### Longitudinal speed of sound and minimum optical phonon frequency in crystals of space group Cc

Here we compare 13 crystals of space group Cc. We calculate their longitudinal speed of sound and minimum optical phonon frequency with PBEsol, using the unnamed plane-wave code.

```
crystal,longitudinal speed of sound (km/s),min. optical phonon at Γ (cm⁻¹)
ZrSiN2O,7.38,118
Al2TeSeS,3.71,49
Ca2MgSe3,3.88,32
Ge2SnN4,6.13,93
TiGeP2O,3.32,67
Ge2SiN4,8.50,162
TiGeN2O,6.13,129
TiSiN2O,7.69,143
CuGe2As3,4.65,53
CdPbAsP,3.58,40
MgAg2SnTe3S,3.33,22
BeCd2Se3,4.04,41
HfSiN2O,6.14,109
```

On the whole, the crystals with the higher minimum optical phonon frequency also have the higher longitudinal speed of sound. Compare TiGeP2O and Ca2MgSe3. The minimum optical phonon frequency of TiGeP2O is higher, 67 cm⁻¹ against 32 cm⁻¹, but its longitudinal speed of sound is lower: 3.32 km/s against 3.88 km/s. The longitudinal speed of sound is highest for Ge2SiN4 and lowest for TiGeP2O: 8.50 km/s against 3.32 km/s.